**Crystals of two elements and their elastic constant C11 and Poisson's ratio**

We consider here 19 crystals of two elements, whose elastic constant C11 and Poisson's ratio were computed with AM05 in VASP and are listed in the table that follows.

```
crystal               C11 (GPa)  Poisson's ratio
Au3Pd (Cu3Au type)          208            0.412
CuPd (CsCl type)            206            0.367
HgSe (zinc blende)           59            0.358
Mg3Sc (Cu3Au type)           48            0.332
In2Ir (P4/mmm)              179            0.314
WS3 (ReO3 type)             235            0.314
ZnS (wurtzite)              124            0.302
ScPt3 (Cu3Au type)          335            0.290
TiOs (CsCl type)            501            0.276
Mg2Pb (antifluorite)         59            0.269
NaCu2 (cubic Laves)         110            0.267
NaPt2 (cubic Laves)         219            0.266
SnS (rock salt)             152            0.265
GeSn (zinc blende)           81            0.246
GaP (wurtzite)              161            0.236
NbC (rock salt)             709            0.234
BeS (zinc blende)           158            0.216
TiC (rock salt)             565            0.216
BSb (zinc blende)           193            0.177
```

As far as these crystals are concerned, the elastic constant C11 and the Poisson's ratio seem to vary independently. The Poisson's ratio ranges from 0.177 for BSb to 0.412 for Au3Pd.